**Formation energy and volume per atom in a set of crystals that contain aluminium**

The table lists the formation energy and volume per atom of 10 crystals that contain aluminium, calculated with PBE+D3(BJ) in SIESTA 5.4.2.

```json
[
  {"crystal": "AlInBiSb", "structure": "R3m", "formation energy (eV/atom)": 0.0360, "volume per atom (Å³)": 33.932},
  {"crystal": "Al2In3Bi2As3", "structure": "R3m", "formation energy (eV/atom)": -0.0590, "volume per atom (Å³)": 30.261},
  {"crystal": "Al3Ga3Sb4As2", "structure": "Cm", "formation energy (eV/atom)": -0.1631, "volume per atom (Å³)": 27.215},
  {"crystal": "Al2Ga2In4Sb3As5", "structure": "Amm2", "formation energy (eV/atom)": -0.1782, "volume per atom (Å³)": 28.269},
  {"crystal": "Al2Ga2In4SbAs7", "structure": "Amm2", "formation energy (eV/atom)": -0.2427, "volume per atom (Å³)": 26.696},
  {"crystal": "AlInAs2", "structure": "F-43m", "formation energy (eV/atom)": -0.2966, "volume per atom (Å³)": 25.916},
  {"crystal": "Al6Ga2SbP7", "structure": "Cm", "formation energy (eV/atom)": -0.4451, "volume per atom (Å³)": 21.463},
  {"crystal": "AlGaIn2Se6", "structure": "P-6m2", "formation energy (eV/atom)": -0.5000, "volume per atom (Å³)": 24.985},
  {"crystal": "InAlN2", "structure": "Cm", "formation energy (eV/atom)": -0.7793, "volume per atom (Å³)": 13.014},
  {"crystal": "LaAlO3", "structure": "R-3c", "formation energy (eV/atom)": -3.4819, "volume per atom (Å³)": 10.959}
]
```

The volume per atom of AlInBiSb, 33.932 Å³, is the largest value in the table, and that of LaAlO3, 10.959 Å³, is the smallest. As a tendency, the formation energy increases with the volume per atom, so crystals with a larger volume per atom mostly show a higher formation energy.

Al2Ga2In4Sb3As5 goes against this tendency: its volume per atom is larger than that of Al3Ga3Sb4As2 (28.269 Å³ against 27.215 Å³), yet its formation energy is lower (-0.1782 eV/atom against -0.1631 eV/atom). For the 5 crystals that contain arsenic, the mean volume per atom comes to 27.671 Å³. The remaining crystals have a mean of 20.871 Å³. Calculations of this kind cannot tell whether every crystal in this list can actually be made. Some are known only on paper.